## Films that contain strontium: electron affinity and minimum direct gap

Below you will find 10 films that contain strontium with their electron affinity and minimum direct gap, all of them computed with PBEsol in SIESTA 5.4.2. I should mention that the geometries were relaxed with PBE before these calculations were done.

| crystal | crystal structure | film | electron affinity (eV) | minimum direct gap (eV) |
|---|---|---|---|---|
| SrMg2N2(11-20) | P-3m1 | 7.3 Å | 2.21 | 0.7 |
| Sr4Bi2O(100) | I4/mmm | 5.1 Å | 1.53 | 1.1 |
| SrHfO3(100) | I4/mcm | 8.7 Å | 2.02 | 3.7 |
| SrSnO3(100) | Pnma | 8.7 Å | 4.59 | 1.2 |
| SrLaI4(001) | C2/c | 12.4 Å | 2.30 | 0.4 |
| BaSrS2(001) | – | 12 Å, Ba at the surface | 1.17 | 2.2 |
| Sr2HfSnO6(100) | I4/m | 5.8 Å | 2.20 | 3.0 |
| SrH2(111) | fluorite | 10.2 Å | 2.41 | 2.9 |
| SrCaTi2O6(100) | I-42m | 8.2 Å | 3.50 | 2.4 |
| Sr2TiSnO6(100) | I4/m | 5.6 Å | 2.12 | 3.1 |

The minimum direct gap ranges from 0.4 eV for SrLaI4(001) to 3.7 eV for SrHfO3(100). Knowing the minimum direct gap of one of these crystals doesn't tell you much about its electron affinity.